Calculated change in volume per atom, maximum gap near the Fermi level and distance to the site's neighbours for point defects in crystals that contain phosphorus

Listed here are 13 point defects in crystals that contain phosphorus with their change in volume per atom, maximum gap near the Fermi level and distance to the site's neighbours. These are calculated values, obtained with r2SCAN in the unnamed plane-wave code, not measurements.

```
crystal     crystal structure                      defect  change in volume (%)  max. gap near the Fermi level (eV)  mean distance to neighbours (Å)
K4ZnP2                   R-3m  Ba-doped, cell of 28 atoms                  0.17                               1.300                             3.68
AlP               zinc blende                     3.7% Br                  0.61                               1.910                             2.73
Al2GaInP4                 R3m  Pb-doped, cell of 32 atoms                  2.67                               0.499                             2.65
AlInP2                   P3m1  Sn-doped, cell of 32 atoms                  1.74                               0.683                             2.60
In3CuP2Te2              P-4m2  Si-doped, cell of 32 atoms                  0.38                               0.423                             2.55
Al2Ga4AsP5               Pmm2                    6.25% Cd                  0.88                               1.635                             2.52
AlGaInP3                 P3m1  Mg-doped, cell of 24 atoms                  1.10                               1.526                             2.50
Ga3AsP2                    Cm   S-doped, cell of 36 atoms                 -0.24                               1.582                             2.45
Al7GaP8                    Pm  As-doped, cell of 32 atoms                  0.67                               2.081                             2.44
In6AsP5                  C222  Zn-doped, cell of 24 atoms                 -2.15                               0.945                             2.42
Al2In2AsP3               Pmm2  Zn-doped, cell of 32 atoms                 -0.14                               1.694                             2.40
AlInB2P4                 Amm2  Si-doped, cell of 32 atoms                 -0.79                               0.428                             2.28
AuPS4                     I-4  Si-doped, cell of 24 atoms                  1.10                               1.337                             2.15
```

The largest maximum gap near the Fermi level in the table belongs to As-doped Al7GaP8 (2.081 eV). The smallest maximum gap near the Fermi level belongs to Si-doped In3CuP2Te2 (0.423 eV). In this table the distance to the site's neighbours and the maximum gap near the Fermi level show no clear relation to each other. A mean maximum gap near the Fermi level of 0.885 eV is found for the 7 crystals that contain indium, against 1.641 eV for all other crystals in the table. A similar distance to the site's neighbours does not guarantee a similar maximum gap near the Fermi level. For Si-doped In3CuP2Te2 and Mg-doped AlGaInP3 the distance to the site's neighbours is 2.55 Å and 2.50 Å, while the maximum gap near the Fermi level is 0.423 eV and 1.526 eV.